### Worked example: minimum direct gaps of crystals of space group P-3m1

Consider the following 7 crystals of space group P-3m1. Their minimum direct gaps were calculated using VASP 6.6.1 at the AM05 level, and the results are given in the table. All geometries were taken from earlier relaxations with r2SCAN. Unlike the other columns, the mean atomic mass needs no calculation beyond the formula itself.

\begin{tabular}{lrr}
\hline
crystal & mean atomic mass (u) & minimum direct gap (eV) \\
\hline
Ca4Nb2O9 & 32.67 & 3.07 \\
K2TiF6 & 26.67 & 4.95 \\
Sr4Nb2O9 & 45.35 & 3.06 \\
K2GeF6 & 29.42 & 6.37 \\
Nb2Pb4O9 & 77.24 & 2.56 \\
La2YAl3O9 & 39.44 & 3.44 \\
Cd2HgF6 & 59.93 & 1.89 \\
\hline
\end{tabular}

The minimum direct gap and the mean atomic mass broadly move in opposite directions: the crystals with a larger minimum direct gap are, for the most part, those with a lower mean atomic mass. Compare K2GeF6 with K2TiF6. The minimum direct gap of K2GeF6 is larger (6.37 eV against 4.95 eV), while its mean atomic mass is higher (29.42 u against 26.67 u). The minimum direct gap is largest for K2GeF6 (6.37 eV) and smallest for Cd2HgF6 (1.89 eV). Of the crystals listed, 4 contain oxygen. Their mean minimum direct gap is 3.03 eV, against 4.40 eV for the others.